The table lists the minimum direct gap, mean nearest-neighbour distance, electron affinity and ionisation energy of 11 films that contain rubidium. All values were calculated with PBEsol in VASP 6.6.1.

| crystal | crystal structure | film | minimum direct gap (eV) | mean nearest-neighbour distance (Å) | electron affinity (eV) | ionisation energy (eV) |
|---|---|---|---|---|---|---|
| Rb4PdPtC4(010) | C2/m | 8.0 Å | 0.77 | 2.0771 | 1.825 | 2.592 |
| RbO(100) | Immm | 12.5 Å | 1.02 | 2.1194 | 0.944 | 1.962 |
| RbKS3(100) | Cmc2_1 | 7.4 Å | 1.66 | 2.5034 | 2.903 | 4.558 |
| Cs2RbKS6(010) | Cm | 7.6 Å | 1.67 | 2.5371 | 2.712 | 4.381 |
| RbAuS(100) | – | 10 Å, Au at the surface | 1.84 | 2.6333 | 2.311 | 4.144 |
| RbBr(110) | CsCl type | 14.4 Å | 3.70 | 3.4986 | 1.552 | 5.256 |
| CsRb2K3Br6(11-20) | – | 7 Å, Rb at the surface | 3.91 | 3.2046 | 1.730 | 5.621 |
| RbKIBr(110) | P4/mmm | 6.9 Å | 4.13 | 3.4041 | 1.683 | 5.813 |
| RbC2N3(100) | – | 9 Å, N at the surface | 4.51 | 1.4876 | 1.763 | 6.269 |
| RbF(001) | rock salt | 16.8 Å | 5.07 | 2.7795 | 0.716 | 5.747 |
| RbLiF2(001) | C2/c | 3.9 Å | 5.12 | 1.9934 | 0.956 | 6.074 |

The ionisation energy and the minimum direct gap tend to rise together. A higher ionisation energy is mostly found with a larger minimum direct gap. One exception is RbKS3(100) compared with RbAuS(100): RbKS3(100) has the higher ionisation energy of the two (4.558 eV against 4.144 eV), yet its minimum direct gap is smaller (1.66 eV against 1.84 eV). If only the 3 crystals that contain sulfur are taken, the mean minimum direct gap is 1.72 eV. For the others, the mean is 3.53 eV.